The table below collects the minimum direct gaps for 15 crystals that contain magnesium, computed with HSE06 in VASP. One thing to keep in mind is that the structures were relaxed beforehand with a different method, r2SCAN. Keep in mind that the mean atomic mass is not an output of the calculations, because the formula fixes it.

```
crystal             mean atomic mass (u)  minimum direct gap (eV)
MgSc4ZnSe8 (F-43m)                    64                     1.47
LiMg2InS4 (I-42m)                     37                     3.84
MgCuP (P4/nmm)                        40                     1.29
Mg4Te3Se (P-4m2)                      70                     3.03
Ca2MgWO6 (Fm-3m)                      38                     4.11
MgCdTe2 (I-42d)                       98                     2.37
CaMgC4 (Cmmm)                         19                     3.78
MgCu2SnS4 (I-42m)                     50                     1.52
MgTiO3 (R-3)                          24                     5.27
MgZnAsCl (P3m1)                       50                     0.39
Mg3Hg2O5 (Immm)                       55                     1.11
Ca3MgO4 (Cmmm)                        26                     5.64
MgZnO2 (P3m1)                         30                     3.52
MgZn3O4 (Cmmm)                        36                     3.12
MgCdS2 (P4/mmm)                       50                     2.48
```

If we look down the minimum direct gap column, Ca3MgO4 has the largest minimum direct gap, 5.64 eV, while MgZnAsCl has the smallest minimum direct gap, 0.39 eV. As a rough rule in this table, a higher mean atomic mass goes along with a smaller minimum direct gap, with some exceptions. Not every pair fits. With 70 u, Mg4Te3Se has a higher mean atomic mass than MgCuP (40 u), and still its minimum direct gap of 3.03 eV is larger than that of MgCuP, 1.29 eV. Averaging the minimum direct gap over the 3 crystals that contain calcium gives 4.51 eV. Over the others it gives 2.45 eV. Some of these crystals exist only on paper, and calculations of this kind cannot tell whether all of them can be made.